The entries in the table are the formation energies of 19 crystals of space group Pm that contain selenium, computed with PBE+D3(BJ) in GPAW. The mean atomic mass is simply obtained from the formula, whereas the other values come from the calculations. A calculation of this kind does not establish that a crystal can be made, and some of the crystals considered here exist only on paper.

| crystal | formation energy (eV/atom) | mean atomic mass (u) |
|---|---|---|
| W3MoTe4Se4 | -0.3474 | 122.81 |
| Sn4Te7Se | -0.1583 | 120.58 |
| InSb3Te5Se | -0.1826 | 119.71 |
| In2Sb2Te5Se | -0.2210 | 119.01 |
| BiSb2AsTe3Se3 | -0.1930 | 114.71 |
| VW3Te2Se6 | -0.4591 | 110.96 |
| TaSn3Te3Se5 | -0.1957 | 109.56 |
| Mo4Te5Se3 | -0.3691 | 104.89 |
| Nb2Re2TeSe7 | -0.5042 | 103.22 |
| Ta2Mo2TeSe7 | -0.6639 | 102.85 |
| In8Te2Se5S | -0.4324 | 100.04 |
| W2Mo2Se7S | -0.6712 | 95.37 |
| Mo4Te3Se3S2 | -0.4889 | 88.97 |
| Nb2Mo2TeSe7 | -0.6982 | 88.18 |
| Nb4Se7S | -0.8961 | 79.71 |
| TaNbW2SeS7 | -1.0178 | 78.74 |
| HfSn3SeS7 | -0.7729 | 69.83 |
| GeSnSe2S2 | -0.3319 | 68.90 |
| Mo2Sn2SeS7 | -0.4451 | 61.06 |

On the whole, the mean atomic mass is higher where the formation energy is higher. GeSnSe2S2 and Ta2Mo2TeSe7 show that the rule can fail. The formation energy is higher for GeSnSe2S2 (-0.3319 eV/atom) than for Ta2Mo2TeSe7 (-0.6639 eV/atom), whereas the mean atomic mass is lower for GeSnSe2S2 (68.90 u) than for Ta2Mo2TeSe7 (102.85 u). The formation energy ranges from -1.0178 eV/atom for TaNbW2SeS7 to -0.1583 eV/atom for Sn4Te7Se. The 4 crystals that contain niobium have a mean formation energy of -0.7791 eV/atom, compared with -0.3955 eV/atom for the rest.